Each row is one of 7 single layers. The columns give ionisation energy and band gap. Every value was calculated with PBEsol+D3(BJ), using Quantum ESPRESSO 7.5. These calculations start from structures relaxed with PBE+D3(BJ).

\begin{tabular}{lrr}
\hline
crystal & ionisation energy (eV) & band gap (eV) \\
\hline
Sb2TeSeS & 5.14 & 0.6 \\
Sb2Te3 & 4.94 & 0.7 \\
Sb2Se3 & 5.21 & 0.8 \\
InS & 6.43 & 1.8 \\
GaS & 6.28 & 2.3 \\
SnO & 5.45 & 3.0 \\
CdCl2 & 7.97 & 3.8 \\
\hline
\end{tabular}

The ionisation energy spans from 4.94 eV for Sb2Te3 to 7.97 eV for CdCl2. The ionisation energy and the band gap tend to rise together. Crystals with a higher ionisation energy mostly have a larger band gap. Not every pair fits. For InS, the ionisation energy is 6.43 eV, higher than the 5.45 eV of SnO. Its band gap of 1.8 eV is smaller than the 3.0 eV of SnO.